The following table gives density, volume per atom and formation energy for 12 crystals of space group Amm2. The values were obtained with PBEsol, as implemented in VASP.

| crystal | density (g/cm³) | volume per atom (Å³) | formation energy (eV/atom) |
|---|---|---|---|
| GeSn4C3 | 6.448 | 18.78 | 0.7980 |
| MnCrC2 | 7.118 | 7.64 | 0.2828 |
| Cs5KS6 | 3.367 | 36.82 | -0.9829 |
| TaNbN2 | 11.766 | 10.65 | -1.3705 |
| Ba3ZrTi2O9 | 6.095 | 13.49 | -3.3089 |
| Li3Mg3Ag2 | 3.565 | 18.02 | -0.1502 |
| Al2CoNi4Si3 | 6.489 | 11.05 | -0.5697 |
| TaNb2V3N6 | 8.845 | 9.44 | -1.2873 |
| CrNi2B3 | 6.988 | 7.99 | -0.3456 |
| Li2Nb3TeS6 | 4.431 | 19.13 | -1.1825 |
| Na4CrSO8 | 2.755 | 13.09 | -1.9431 |
| MnFeNi3Pd3 | 10.052 | 12.52 | -0.0802 |

In general, the density is lower where the volume per atom is larger. GeSn4C3 and Na4CrSO8 run against this tendency. The volume per atom is 18.78 Å³ for GeSn4C3 and 13.09 Å³ for Na4CrSO8, but the density of GeSn4C3, 6.448 g/cm³, is higher than that of Na4CrSO8, 2.755 g/cm³. Density is mean atomic mass over volume per atom, so the heavier atoms of GeSn4C3 (73 u, against 22 u for Na4CrSO8) make it the denser crystal even though each atom takes up more room. The same holds for TaNbN2 relative to MnCrC2: the volume per atom is larger for TaNbN2 (10.65 Å³ vs. 7.64 Å³), whereas the density is higher (11.766 g/cm³ vs. 7.118 g/cm³). The higher density of TaNbN2 comes from its mean atomic mass of 75 u, compared with 33 u for MnCrC2. This outweighs its larger volume per atom. The largest volume per atom belongs to Cs5KS6 (36.82 Å³). The smallest belongs to MnCrC2 (7.64 Å³).

Some of these crystals exist only on paper, and calculations of this kind do not show which of them can be made.